## Computed values of layer spacing and work function across sheets that contain hafnium

Calculations with rVV10 in the unnamed code were carried out for 8 sheets that contain hafnium. The table gives the resulting layer spacing and work function.

| crystal | form | layer spacing (Å) | work function (eV) |
|---|---|---|---|
| HfTaNb2S8 | 2 layers | 5.915 | 5.66 |
| HfTi2Se6 | 2 layers | 6.148 | 5.43 |
| HfTiSe4 | 3 layers | 6.154 | 5.47 |
| Hf3TaSe6S2 | 2 layers | 6.167 | 5.11 |
| ZrHfTe2Se2 | 2 layers | 6.585 | 5.11 |
| HfSnTe2Se2 | 2 layers | 6.643 | 5.58 |
| Hf3TiTe8 | 2 layers | 6.953 | 4.97 |
| Hf2Te3S | 3 layers | 6.957 | 4.92 |

At the two ends of the range in layer spacing are HfTaNb2S8, with 5.915 Å, and Hf2Te3S, with 6.957 Å. A larger layer spacing mostly goes together with a smaller work function in this table. The tendency does not hold for HfSnTe2Se2 and HfTi2Se6: with 6.643 Å the layer spacing of HfSnTe2Se2 is larger than the 6.148 Å of HfTi2Se6, while the work function of HfSnTe2Se2, 5.58 eV, is larger than that of HfTi2Se6, 5.43 eV. For the 4 crystals that contain tellurium, the layer spacing averages 6.784 Å. The corresponding figure for the other crystals is 6.096 Å.